## Calculated minimum optical phonon frequency and formation energy of crystals of three elements

The table collects calculated minimum optical phonon frequency and formation energy for 20 crystals of three elements. The method was PET-OMat-S, and the program UPET.

```
crystal    structure  min. optical phonon at Γ (cm⁻¹)  formation energy (eV/atom)
In2TeC           R3m                               54                      0.4695
TaSi4Ge5          Cm                               22                      0.2920
GeSnPb          Imm2                               33                      0.1657
Al2WB2          Imm2                              151                      0.1399
In3Cu2Sn        Amm2                               25                      0.0691
CoNi2Pd2         R3m                               63                      0.0659
CrCoSb4         P2/m                               77                      0.0071
Fe2Ni3Pd3         Pm                               53                     -0.0032
MgSnN2          Ima2                             -203                     -0.0178
Cu7Ag2Pd3      P-4m2                               68                     -0.0595
ZrSi6C7        I-4m2                               83                     -0.1583
ScCrGe2         Cmcm                              -47                     -0.1639
BaZrGa6       P4/mmm                              -67                     -0.2534
MgMn3Te4       P-43m                               47                     -0.2893
HfGe5N8           Pm                               61                     -0.2944
TiAl6Mo         C2/m                              166                     -0.3610
V4SeS7           R3m                               82                     -0.7833
SrCd2S3         Cmmm                              -80                     -0.8579
Hf4GaN3     P6_3/mmc                               37                     -1.4867
Hf3CN2          Immm                              128                     -1.5921
```

- In this table, formation energy and minimum optical phonon frequency show no clear relation to each other.
- The formation energy ranges from -1.5921 eV/atom for Hf3CN2 to 0.4695 eV/atom for In2TeC.
- Averaged over the 3 crystals that contain hafnium, the formation energy is -1.1244 eV/atom. Over the remaining crystals it is -0.1023 eV/atom.

Where the table gives a negative phonon frequency, the frequency is in fact imaginary. This means the structure cannot be stable as it stands.